### A table of crystals of space group Amm2 that contain bromine: volume per atom, effective hole mass, density and minimum direct gap

The table below lists the volume per atom, effective hole mass, density and minimum direct gap of 8 crystals of space group Amm2 that contain bromine, all calculated with PBEsol in VASP.

| crystal | volume per atom (Å³) | hole mass (mₑ) | density (g/cm³) | minimum direct gap (eV) |
|---|---|---|---|---|
| KSnI2Br | 44.119 | 0.06 | 3.7 | 0.387 |
| Cs2SnPbBr5Cl | 38.724 | 0.09 | 4.4 | 0.780 |
| CsPbBr3 | 39.254 | 0.21 | 4.9 | 1.639 |
| Cs2CdSnBr5Cl | 34.886 | 0.22 | 4.4 | 1.527 |
| In2IBr | 32.630 | 0.22 | 5.6 | 0.876 |
| In2BrCl | 28.980 | 0.26 | 4.9 | 1.073 |
| Cs2BaSnBr5Cl | 42.699 | 0.34 | 3.7 | 1.890 |
| Cs2PdBr3Cl | 39.426 | 3.28 | 3.9 | 1.472 |

A higher density tends to go with a smaller volume per atom in this table. One pair that breaks the pattern is CsPbBr3 and Cs2CdSnBr5Cl. Although CsPbBr3 has a higher density (4.9 g/cm³, compared with 4.4 g/cm³ for Cs2CdSnBr5Cl), its volume per atom is larger (39.254 Å³, compared with 34.886 Å³). Because density is the mean atomic mass divided by the volume per atom, heavier atoms can compensate for a looser packing. That is what happens with CsPbBr3: its atoms average 116.0 u, against 93.2 u for Cs2CdSnBr5Cl, so it is the denser crystal despite its larger volume per atom.